**Crystals of space group C2/c and their calculated density and volume per atom**

Below are the density and volume per atom of 10 crystals of space group C2/c. They were calculated with PBE. The program was Quantum ESPRESSO.

```
crystal    density (g/cm³)  volume per atom (Å³)
Zn3As2O8             4.058                  14.9
Zn3Sb2O8             4.555                  15.9
Li2PbO2              5.587                  15.0
YMn2O4               4.735                  13.2
Cu2PbO2              7.788                  15.6
MgGeO3               4.245                  11.3
Cu2Te                5.645                  25.0
Zn3P2O8              3.591                  13.7
MgSiO3               2.982                  11.2
NaLiAg2O2            5.185                  14.8
```

Crystals with a larger volume per atom mostly have a higher density as well. Zn3As2O8 and YMn2O4 form an exception. Zn3As2O8 has the larger volume per atom of the two, with 14.9 Å³ against 13.2 Å³. Its density, however, is lower, with 4.058 g/cm³ against 4.735 g/cm³. The density of a crystal follows from two quantities. These are the mean atomic mass and the volume per atom. Their ratio, in u per Å³, times 1.6605 gives g/cm³. One should expect PBE to give slightly large volumes. The densities then come out slightly low.